**Layer spacing, mean nearest-neighbour distance and energy above the bulk of sheets that contain zirconium**

Below are calculated values of the layer spacing, mean nearest-neighbour distance and energy above the bulk for 12 sheets that contain zirconium. The method throughout was MACE-MPA-0+D3(BJ), run in MACE 0.3.16.

```
crystal	form	layer spacing (Å)	mean nearest-neighbour distance (Å)	energy above the bulk (J/m²)
ZrS2	4 layers	5.7876	2.5617	0.418
ZrAsBr	2 layers	6.1685	2.6956	0.556
ZrPbS2F2	2 layers	7.5532	2.4967	1.115
ZrHf2Se6	4 layers	6.0545	2.6707	0.470
Zr2Se3S	2 layers	6.0103	2.6243	0.443
Zr2Hf3S10	2 layers	5.6946	2.5394	0.395
ZrSeS	5 layers	5.9475	2.6033	0.451
ZrHf2Se2S4	2 layers	5.8011	2.5663	0.437
ZrSn3S8	2 layers	5.5775	2.5679	0.384
Zr3HfSe8	3 layers	6.0706	2.6775	0.450
ZrHf4S10	2 layers	5.6750	2.5362	0.382
ZrSe2	3 layers	6.0927	2.6927	0.443
```

- Where the layer spacing is larger, the energy above the bulk is mostly higher as well, though not in every case.
- It does not hold for ZrSe2 against ZrSeS: layer spacing 6.0927 Å against 5.9475 Å, but energy above the bulk 0.443 J/m² against 0.451 J/m², so the energy above the bulk of ZrSe2 is lower.
- For layer spacing, the extremes are ZrPbS2F2 at 7.5532 Å and ZrSn3S8 at 5.5775 Å, the former being the largest and the latter the smallest in the set.